# Work function and density of states near the Fermi level computed for films that contain selenium

This table lists the work function and density of states near the Fermi level of 14 films that contain selenium, calculated with PBE in SIESTA. The geometries used here were obtained from an earlier relaxation with PBEsol.

| crystal | crystal structure | film | work function (eV) | DOS within 0.2 eV of the Fermi level (states/eV per atom) |
|---|---|---|---|---|
| CoSe(10-10) | NiAs type | 6.2 Å | 4.8 | 1.026 |
| Cu2GeSe4(101) | I-42m | 4.8 Å | 5.5 | 0.899 |
| Ni6SiSe2(100) | I4mm | 7.1 Å | 4.5 | 0.895 |
| LaSe(110) | rock salt | 8.5 Å | 2.1 | 0.698 |
| Cu3Se2(100) | P-42_1m | 12.5 Å | 5.3 | 0.688 |
| ScSe(001) | rock salt | 10.8 Å | 3.0 | 0.622 |
| NiSe(11-20) | R3m | 9.8 Å | 4.8 | 0.555 |
| CuSe2(010) | Pnnm | 9.2 Å | 5.0 | 0.505 |
| MnSe(001) | rock salt | 10.5 Å | 4.0 | 0.485 |
| PdSe2(010) | Pa-3 | 9.5 Å | 4.8 | 0.409 |
| TlCu2Se2(101) | I4/mmm | 7.3 Å | 5.2 | 0.390 |
| PdSbSe(001) | P2_13 | 12.6 Å | 4.7 | 0.341 |
| PdTeSe(11-20) | P3m1 | 5.8 Å | 4.9 | 0.282 |
| ZrHfSe4(11-20) | R-3m | 7.4 Å | 4.7 | 0.253 |

No systematic connection between the work function and the density of states near the Fermi level is apparent in these data. Values of the density of states near the Fermi level lie between 0.253 states/eV per atom, for ZrHfSe4(11-20), and 1.026 states/eV per atom, for CoSe(10-10).